Calculated density of states near the Fermi level and Fermi velocity are given here for 12 crystals with the fcc structure. The method is PBE, and the program is Elk 10.4.9. Before these calculations, all structures were relaxed with PBEsol.

```
crystal	DOS within 0.2 eV of the Fermi level (states/eV per atom)	mean Fermi velocity (×10⁵ m/s)
Au	0.3	13.50
Cu	0.3	10.91
In	0.5	14.57
Mg	0.5	11.46
Sb	0.7	13.95
Co	1.1	3.79
Ta	1.2	5.73
Hf	1.4	4.80
Mn	1.4	4.12
Y	1.5	3.69
Fe	1.6	3.82
Sc	1.9	2.67
```

A higher Fermi velocity mostly goes with a lower density of states near the Fermi level. This is a tendency, not a strict rule. One exception is Sb. Its Fermi velocity of 13.95 ×10⁵ m/s exceeds the 10.91 ×10⁵ m/s of Cu. Its density of states near the Fermi level, 0.7 states/eV per atom, is nevertheless higher than the 0.3 states/eV per atom of Cu. The comparison of Hf with Co gives one more exception. The Fermi velocity is 4.80 ×10⁵ m/s for Hf and 3.79 ×10⁵ m/s for Co, so Hf has the higher value. The density of states near the Fermi level is 1.4 states/eV per atom for Hf and 1.1 states/eV per atom for Co, which makes it higher for Hf.